Here the calculated density and mean nearest-neighbour distance are shown for 12 crystals of three elements. The values come from PET-OMat-S calculations carried out in UPET 0.3.1. The mean atomic mass follows from the formula of each crystal, so it is known before any calculation is run.

| crystal | density (g/cm³) | mean nearest-neighbour distance (Å) | mean atomic mass (u) |
|---|---|---|---|
| Ga4NiIr3 (Im-3m) | 13.6 | 2.63 | 114.3 |
| Hf4Co3Ni (Im-3m) | 12.5 | 2.73 | 118.7 |
| IrRu3Ge4 (R3) | 11.0 | 2.46 | 98.2 |
| NbInBi (Cc) | 9.6 | 2.92 | 138.9 |
| VNi4Mo (C2/m) | 8.9 | 2.52 | 63.6 |
| NbVNi4 (Pmmn) | 8.5 | 2.53 | 63.1 |
| Zr3HfCu2 (P2/m) | 8.3 | 2.83 | 96.5 |
| MnGaGe (P4/nmm) | 7.2 | 2.52 | 65.8 |
| Cd2SnO4 (Imma) | 6.6 | 2.15 | 58.2 |
| WPb3S6 (Fm-3m) | 6.3 | 2.64 | 99.8 |
| In2BAs3 (Imm2) | 5.5 | 2.30 | 77.5 |
| Zn3CdSe4 (Pm) | 5.2 | 2.51 | 78.1 |

The two ends of the mean nearest-neighbour distance column are NbInBi, whose value of 2.92 Å is the largest, and Cd2SnO4, whose value of 2.15 Å is the smallest. In this table, a higher mean atomic mass mostly goes along with a larger mean nearest-neighbour distance. This does not hold for IrRu3Ge4 and NbVNi4. Although IrRu3Ge4 has the higher mean atomic mass of the two (98.2 u against 63.1 u), its mean nearest-neighbour distance is smaller, at 2.46 Å against 2.53 Å.